Computed density of states near the Fermi level and work function across films with (010) faces

The table below lists density of states near the Fermi level and work function for 10 films with (010) faces. All values were calculated with PBE in SIESTA. We used structures previously relaxed at the PBEsol level.

\begin{tabular}{lrrrr}
\hline
crystal & crystal structure & film & DOS within 0.2 eV of the Fermi level (states/eV per atom) & work function (eV) \\
\hline
TiCoSi(010) & Pnma & 7.3 Å & 0.9 & 4.256 \\
VPt2(010) & Immm & 3.8 Å & 1.8 & 5.218 \\
TiPdSi2(010) & Pmn2\_1 & 17.2 Å & 0.5 & 4.555 \\
Rh2SiGe(010) & Pmc2\_1 & 19.3 Å & 0.3 & 4.294 \\
CuAg2Sn(010) & P2\_1/m & 9.1 Å & 0.3 & 4.385 \\
TaNbAl6(010) & C2/m & 3.8 Å & 1.0 & 3.854 \\
ZrNi(010) & Cmcm & 9.9 Å & 0.9 & 3.081 \\
TiIrO4(010) & Cmmm & 9.7 Å & 0.5 & 5.679 \\
HfWO4(010) & Cmmm & 3.5 Å & 0.5 & 4.515 \\
PdPtSi2(010) & Pmc2\_1 & 6.0 Å & 0.5 & 4.784 \\
\hline
\end{tabular}

We find no clear connection between the work function and the density of states near the Fermi level in this set. At the two ends of the work function range sit TiIrO4(010), with 5.679 eV, and ZrNi(010), with 3.081 eV.